# Calculated bulk modulus and volume per atom across crystals of space group C2/m

Listed below are 9 crystals of space group C2/m, each with its bulk modulus and volume per atom as calculated with EAM in LAMMPS 22 Jul 2025.

```
crystal   bulk modulus (GPa)  volume per atom (Å³)
PdPt4                 282.74                 14.93
TaW2Mo                265.04                 16.26
Co3Pt2                219.90                 12.46
Ti2CuMo9              197.88                 15.73
Ta4Co7Ni              189.55                 12.98
CoNi2Pd               158.69                 12.13
Ni2Mo3                157.44                 14.31
Cu6Ag                 141.29                 12.68
Fe5CoNi4              139.15                 11.35
```

With 16.26 Å³, TaW2Mo has the largest volume per atom in the table, and Fe5CoNi4 has the smallest, at 11.35 Å³. Broadly, the volume per atom and the bulk modulus move in the same direction: the larger the one, the higher the other, with some exceptions. An exception appears with Ni2Mo3 and Co3Pt2. Although Ni2Mo3 has the larger volume per atom (14.31 Å³ against 12.46 Å³), its bulk modulus of 157.44 GPa is lower than the 219.90 GPa of Co3Pt2.